**Crystals of space group P-3m1 that contain selenium compared by band gap, volume per atom, minimum optical phonon frequency and maximum zone-centre phonon frequency without LO shift**

Here we turn to 13 crystals of space group P-3m1 that contain selenium. Their band gap, volume per atom, minimum optical phonon frequency and maximum zone-centre phonon frequency without LO shift, as calculated with r2SCAN in VASP, are listed in the table that follows.

```
crystal,band gap (eV),volume per atom (Å³),min. optical phonon at Γ (cm⁻¹),"max. phonon at Γ, no LO shift (cm⁻¹)"
Ca2MgSe3,2.7,24.21,90.56,290
Sn2PbSe3,0.0,27.96,-47.28,158
MgCd2Se2S,0.9,21.29,66.33,290
Pb3Se2S,0.7,28.51,32.62,202
MgSn2Se2S,0.2,24.32,34.24,255
Gd2SeO2,2.2,18.04,103.59,440
MgPb2TeSe2,0.7,28.12,48.14,214
Sc2GaInSe6,0.0,26.10,-47.67,328
MgPb2Se2S,0.8,25.50,45.78,260
RbAu3Se2,1.8,29.68,35.00,242
AlAuSe2,0.0,20.15,-54.52,321
Pb3Te2Se,0.9,32.97,19.71,131
Sn3SeS2,0.0,25.40,-63.27,224
```

On the whole, crystals with a larger band gap also tend to have a higher minimum optical phonon frequency, although the trend is not without exceptions. The tendency does not hold for Pb3Te2Se and MgPb2TeSe2. With a larger band gap (0.9 eV against 0.7 eV), Pb3Te2Se still has a lower minimum optical phonon frequency (19.71 cm⁻¹ against 48.14 cm⁻¹). For the 3 crystals that contain tin, the mean band gap is 0.1 eV, and for all the others it is 1.1 eV. As we read down the table of phonon frequencies, we should keep in mind that a negative value denotes an imaginary frequency, and that this signals an unstable structure in the form considered.